### Formation energy, mean nearest-neighbour distance and density of crystals of three elements

This update covers 10 crystals of three elements, with the formation energy, mean nearest-neighbour distance and density of each calculated with r2SCAN in VASP 6.6.1.

```
crystal         formation energy (eV/atom)  mean nearest-neighbour distance (Å)  density (g/cm³)
TiSiO4 (F-43m)                     −3.1084                                 1.65              1.9
TaNb3O8 (Cmmm)                     −2.8259                                 2.00              6.9
TaWO4 (Cmmm)                       −2.3866                                 1.99             10.4
Ti4VN5 (R-3m)                      −1.8191                                 2.10              5.6
V4Pd5Pt3 (C2)                      −0.4248                                 2.66             12.8
NbAlRu (Amm2)                      −0.4051                                 2.61              7.9
Ga5Sb2P3 (R3m)                     −0.3197                                 2.43              4.8
TiAl4W (Amm2)                      −0.2447                                 2.67              6.2
W3PN2 (R32)                         0.0027                                 2.19             14.2
AgAuPb3 (C2)                        0.0161                                 2.93             11.7
```

Of the crystals in the table, AgAuPb3 has the highest formation energy, at 0.0161 eV/atom, and TiSiO4 the lowest, at −3.1084 eV/atom. Where the formation energy is higher, the mean nearest-neighbour distance is usually larger too. W3PN2 and V4Pd5Pt3 go against this. The formation energy of W3PN2 is higher (0.0027 eV/atom versus −0.4248 eV/atom), but its mean nearest-neighbour distance, 2.19 Å, is smaller than the 2.66 Å of V4Pd5Pt3.